**Density and lattice parameter a computed for crystals of space group R32 that contain gold**

Calculations with PBE in GPAW 26.7.0 were carried out for 6 crystals of space group R32 that contain gold, and the resulting density and lattice parameter a are tabulated below.

| crystal | density (g/cm³) | a (Å) |
|---|---|---|
| Mn3Au3O8 | 8.0 | 7.996 |
| Co3Au3O8 | 8.7 | 7.844 |
| Au5Sb | 15.8 | 5.336 |
| Au5Sn | 16.0 | 5.191 |
| Au5Bi | 16.4 | 5.464 |
| CuAu5 | 16.7 | 5.004 |

A tendency is seen for the density to be lower in crystals whose lattice parameter a is larger. This does not hold for Au5Bi and Au5Sb. The lattice parameter a of Au5Bi is larger, 5.464 Å against 5.336 Å, while its density is higher, 16.4 g/cm³ against 15.8 g/cm³.